## Density and lattice parameter a of crystals of space group P-31c

This table summarises the density and lattice parameter a of 6 crystals of space group P-31c. The values are not measured but were calculated with PET-OMAD-S in UPET 0.3.1. Of the quantities listed, only the mean atomic mass is independent of the calculations, since it is fixed by the formula.

```
crystal	mean atomic mass (u)	density (g/cm³)	a (Å)
W3O	141.9	17.6	5.014
Ru3O	79.8	10.9	4.636
Mo3O	76.0	9.7	4.940
SrGeTeS6	53.4	3.6	6.241
Cr3O	43.0	7.2	4.504
CaLiAlF6	20.9	3.0	5.009
```

Of the crystals listed, SrGeTeS6 has the largest lattice parameter a, at 6.241 Å, and Cr3O the smallest lattice parameter a, at 4.504 Å. Within this set of crystals, the mean atomic mass does not appear to depend on the lattice parameter a in any systematic way. For Mo3O and CaLiAlF6 the lattice parameter a is practically the same (4.940 Å and 5.009 Å), whereas the mean atomic mass is not (76.0 u and 20.9 u).